Crystals of space group Cm that contain tin and their formation energy and band gap

The table lists the formation energy and band gap of 11 crystals of space group Cm that contain tin. All values were calculated with PBE in Quantum ESPRESSO 7.5.

```
crystal,formation energy (eV/atom),band gap (eV)
ZnCdSn2O6,-1.424,0.887
CdSnO3,-1.359,0.360
ZnSn5O6,-1.224,1.183
Ge2Sn2Te3Se,-0.212,0.255
Si4Ge5Sn,0.049,0.322
In3NiSn,0.058,0.000
In3CuSn,0.082,0.000
Si4GeSn3,0.147,0.000
Si7Ge3Sn3C,0.198,0.000
Si7Ge2Sn3C2,0.320,0.000
GeSn2C,0.564,0.000
```

GeSn2C has the highest formation energy, with 0.564 eV/atom. ZnCdSn2O6 has the lowest, with -1.424 eV/atom. As a rule, a higher formation energy goes with a smaller band gap in this table. Not every pair follows the trend. For ZnSn5O6, the formation energy is -1.224 eV/atom and the band gap is 1.183 eV. For ZnCdSn2O6, they are -1.424 eV/atom and 0.887 eV. So ZnSn5O6 has the higher formation energy but the larger band gap. Group the crystals by whether they contain oxygen. There are 3 that do, with a mean formation energy of -1.336 eV/atom. The others have a mean formation energy of 0.151 eV/atom.